Mean nearest-neighbour distance and shear modulus of crystals of space group F-43m that contain silver

We run MACE-MPA-0 calculations in MACE on 9 crystals of space group F-43m that contain silver and collect their mean nearest-neighbour distance and shear modulus in the table below.

| crystal | mean nearest-neighbour distance (Å) | shear modulus (GPa) |
|---|---|---|
| MgAg4Sn | 2.95 | 18.2 |
| MnAgPtPb | 2.89 | 10.0 |
| Ag2PdSn | 2.87 | 13.7 |
| NiAg2Sn | 2.81 | 17.1 |
| CoAg2Sn | 2.80 | 15.9 |
| TaAlCuAg | 2.72 | 27.0 |
| NiCuAgSn | 2.71 | 25.3 |
| AlAgRhRu | 2.68 | 50.6 |
| ErNi4Ag | 2.59 | 64.5 |

Mean nearest-neighbour distance and shear modulus tend to pull in opposite directions here: a larger mean nearest-neighbour distance usually comes with a lower shear modulus. One exception shows up with MgAg4Sn and Ag2PdSn: MgAg4Sn has the larger mean nearest-neighbour distance (2.95 Å against 2.87 Å), and still its shear modulus is higher, 18.2 GPa against 13.7 GPa. MgAg4Sn has the largest mean nearest-neighbour distance in the table, 2.95 Å, and ErNi4Ag has the smallest, 2.59 Å.